# Densities of states near the Fermi level calculated for crystals that contain titanium

The following table gives the densities of states near the Fermi level of 18 crystals that contain titanium, as calculated in FLEUR with PBEsol. The crystal structures had been relaxed with r2SCAN before these calculations were run. The mean atomic mass column follows from the chemical formula and does not depend on the calculations. Not all of these crystals are known to be makeable. Some exist only on paper, and calculations of this kind do not settle the question.

| crystal | structure | DOS within 0.2 eV of the Fermi level (states/eV per atom) | mean atomic mass (u) |
|---|---|---|---|
| TiPt6Si2 | P-6 | 0.22 | 142 |
| Ti3TaC4 | Pm-3m | 0.23 | 47 |
| TiTaSi4 | F222 | 0.26 | 57 |
| TiTa3C4 | Cmmm | 0.32 | 80 |
| TiWSi4 | F222 | 0.32 | 57 |
| Ti2Ta2VC5 | R-3m | 0.34 | 57 |
| ZrTiNb2N4 | R3m | 0.40 | 48 |
| TiTaNbN3 | P3m1 | 0.44 | 61 |
| TiNi3 | Cu3Au type | 0.46 | 56 |
| Ti2GaN | R3m | 0.46 | 45 |
| Ti3VSi2Ge2 | Pm | 0.53 | 49 |
| Ti2NiMo | Heusler | 0.54 | 63 |
| Ti3VAl2N2 | P3m1 | 0.54 | 35 |
| Ti3Rh2Mo | P4/mmm | 0.70 | 74 |
| TiMo3 | Fm-3m | 0.80 | 84 |
| TiPdGe | P4/nmm | 0.82 | 76 |
| TiGaNi2 | Heusler | 0.84 | 59 |
| TiW | R3 | 0.93 | 116 |

At the upper end of the density of states near the Fermi level values is TiW, with 0.93 states/eV per atom. At the lower end is TiPt6Si2, with 0.22 states/eV per atom. Knowing the density of states near the Fermi level of a crystal in this table says little about its mean atomic mass. Averaged over the 5 crystals that contain tantalum, the density of states near the Fermi level is 0.32 states/eV per atom, compared with 0.58 states/eV per atom for the rest.